For 11 crystals of space group P4/mmm, the elastic constant C11, formation energy and volume per atom were calculated with PET-OMat-S using UPET and are given below.

```
crystal   C11 (GPa)  formation energy (eV/atom)  volume per atom (Å³)
NiHg         116.60                        0.23                  15.6
CaSm          46.48                        0.14                  36.7
Fe5Cu4Pt     290.62                        0.09                  12.3
InAg2Au       97.82                       -0.11                  19.0
BeFeCo2      317.16                       -0.14                  10.1
GePbTeSe      74.05                       -0.19                  29.7
Nb6PdPt      256.46                       -0.20                  17.5
Ti3Co        199.20                       -0.20                  15.0
Ta2NbRu3     330.68                       -0.28                  16.2
Zn2NiPd      129.88                       -0.39                  13.2
Ti2AlRh      120.71                       -0.53                  15.6
```

The elastic constant C11 ranges from 46.48 GPa for CaSm to 330.68 GPa for Ta2NbRu3. A general tendency is observed for the volume per atom to fall as the elastic constant C11 rises. An exception is formed by Ta2NbRu3 and Zn2NiPd: Ta2NbRu3 has the higher elastic constant C11 (330.68 GPa against 129.88 GPa), yet its volume per atom is larger (16.2 Å³ against 13.2 Å³).